**Minimum direct gap and formation energy across crystals of space group P3m1 that contain selenium**

Here are 10 crystals of space group P3m1 that contain selenium. Their minimum direct gap and formation energy were calculated with r2SCAN in GPAW. The mean atomic mass is not a computed result, it follows from the formula.

```
crystal     mean atomic mass (u)  minimum direct gap (eV)  formation energy (eV/atom)
Mg4TeSe3                   57.72                    2.329                     −1.3518
Mg3Cd3SeS5                 54.12                    2.057                     −1.2057
Ca3SiSe                    45.46                    1.114                     −0.9515
Zn8Se3S5                   57.52                    2.029                     −0.9376
MgCd7Se2S6                 72.59                    1.261                     −0.9018
ZnCd7Se8                   92.75                    1.082                     −0.7549
Zn5Hg3SeS7                 77.00                    0.684                     −0.6755
Pb3TeSeS                  143.37                    0.781                     −0.6040
Sn3TeSeS                   99.13                    0.297                     −0.3470
Ge3TeSeS                   76.09                    0.765                     −0.1122
```

Crystals with a higher formation energy mostly have a smaller minimum direct gap. One exception is Zn8Se3S5. Its formation energy is higher than that of Ca3SiSe (−0.9376 eV/atom vs −0.9515 eV/atom), but its minimum direct gap is larger (2.029 eV vs 1.114 eV). Split the table: the 3 crystals that contain magnesium average 1.882 eV in minimum direct gap, the others 0.965 eV. Ge3TeSeS 0.765 eV, Sn3TeSeS 0.297 eV, Pb3TeSeS 0.781 eV: the minimum direct gap changes direction along the group. Mg4TeSe3 has the largest minimum direct gap (2.329 eV), Sn3TeSeS the smallest (0.297 eV).